This table summarizes maximum gap near the Fermi level and defect formation energy of 12 selenium vacancies in crystals that contain sulfur, as computed at the r2SCAN level with VASP 6.6.1.

```
crystal      crystal structure                                      defect  max. gap near the Fermi level (eV)  defect formation energy (eV)
Hf3SnSe2S6                   –         Se vacancy, sheet, cell of 35 atoms                                0.86                         1.451
Cd3HgTe2SeS                 Cm                Se vacancy, cell of 31 atoms                                0.99                         2.028
ZnCd5Se3S3                P3m1  Se vacancy (site 2 of 3), cell of 47 atoms                                1.27                         2.880
Cd3Se2S                   P3m1  Se vacancy (site 1 of 4), cell of 35 atoms                                1.35                         3.021
Cd6TeSe2S3                  Cm  Se vacancy (site 2 of 2), cell of 35 atoms                                1.36                         3.106
HfSeS                        –         Se vacancy, sheet, cell of 35 atoms                                1.44                         3.642
Al4TeSeS2                    –         Se vacancy, sheet, cell of 31 atoms                                1.49                         3.862
Cd6Se5S                     R3  Se vacancy (site 2 of 3), cell of 23 atoms                                1.52                         3.059
Zn5TeSe3S                 Imm2  Se vacancy (site 2 of 3), cell of 29 atoms                                1.80                         4.027
Zn4TeSe2S                I-42m                Se vacancy, cell of 31 atoms                                2.02                         3.780
MgZn4Se4S                  R3m  Se vacancy (site 3 of 4), cell of 29 atoms                                2.07                         3.966
Zn4SeS3                  P-43m                Se vacancy, cell of 31 atoms                                2.44                         3.939
```

The largest maximum gap near the Fermi level in the table belongs to the Se vacancy in Zn4SeS3 (2.44 eV), the smallest to the Se vacancy in Hf3SnSe2S6 (0.86 eV). The data show a tendency for defect formation energy to be higher where maximum gap near the Fermi level is larger. An exception is the Se vacancy in Cd6Se5S, whose maximum gap near the Fermi level of 1.52 eV exceeds that of the Se vacancy in HfSeS (1.44 eV), yet whose defect formation energy (3.059 eV) is lower than that of the Se vacancy in HfSeS (3.642 eV). Crystals that contain zinc (5 in total) have a mean maximum gap near the Fermi level of 1.92 eV, against 1.29 eV for the others. All defects are neutral, and their energies refer to atoms exchanged with the pure elements.